Crystals that contain thallium, calculated volume per atom and density of states near the Fermi level

The following volume per atom and density of states near the Fermi level of 11 crystals that contain thallium come from calculations I ran in Quantum ESPRESSO 7.5 with PBE.

\begin{tabular}{lrr}
\hline
crystal & volume per atom (Å³) & DOS within 0.2 eV of the Fermi level (states/eV per atom) \\
\hline
K2TlAuI6 (P4/mmm) & 44.215 & 0.33 \\
LiTlSnSb2 (P-4m2) & 35.588 & 0.30 \\
Sc2TlBi3 (P-6m2) & 30.978 & 0.67 \\
LaTl3 (Cu3Au type) & 29.439 & 0.57 \\
CaTl3 (Cu3Au type) & 29.072 & 0.60 \\
TlSe (CsCl type) & 26.358 & 0.91 \\
Sc2Tl (P6\_3/mmc) & 23.361 & 1.45 \\
LiMg2Tl (Heusler) & 21.514 & 0.32 \\
Zr2Al3Tl3 (P-4m2) & 21.092 & 0.51 \\
Tl2CO (P3m1) & 19.218 & 0.23 \\
MnTlNi2 (Heusler) & 14.426 & 0.70 \\
\hline
\end{tabular}

The density of states near the Fermi level is highest for Sc2Tl and lowest for Tl2CO. I see no clear relation between volume per atom and density of states near the Fermi level in this table.